Calculated Debye temperature, volume per atom and density of crystals of four elements

The table lists the Debye temperature, volume per atom and density of 12 crystals of four elements, calculated with PET-OMat-S in UPET.

| crystal | structure | elastic Debye temperature (K) | volume per atom (Å³) | density (g/cm³) |
|---|---|---|---|---|
| Hg6Te3Se2S | P3m1 | 140 | 33.2 | 7.4 |
| K3ZnHg2Sb3 | R32 | 161 | 35.4 | 4.9 |
| MgSnBiP | I2_12_12_1 | 192 | 31.2 | 5.1 |
| Co2PdIrGe4 | Pm | 321 | 14.9 | 9.8 |
| NbSi3Ge3C | R3m | 256 | 18.7 | 4.5 |
| SiGe5SnC5 | Pm | 491 | 14.4 | 5.5 |
| CaLi3MnP3 | R-3 | 421 | 18.0 | 2.4 |
| Ni4CuAgSn2 | P4/mmm | 244 | 14.0 | 9.5 |
| Co3NiSi3Ge | Pm | 497 | 12.2 | 6.7 |
| CoNi4Pd2Pt | P4mm | 371 | 12.6 | 11.5 |
| ZrHf2NiSi4 | Pm | 341 | 16.3 | 7.9 |
| AlGa3In2N6 | Pm | 534 | 13.0 | 5.9 |

With 534 K, AlGa3In2N6 has the highest Debye temperature of all, while the Debye temperature of Hg6Te3Se2S, 140 K, is the lowest in the table. Crystals with a larger volume per atom tend to have a lower Debye temperature, though not without exception. The tendency does not hold for CaLi3MnP3 and Ni4CuAgSn2. Although CaLi3MnP3 has a larger volume per atom (18.0 Å³, compared with 14.0 Å³), its Debye temperature is higher: 421 K against 244 K. SiGe5SnC5 and CoNi4Pd2Pt form a second exception: SiGe5SnC5 has the larger volume per atom (14.4 Å³ against 12.6 Å³), yet its Debye temperature is higher (491 K against 371 K).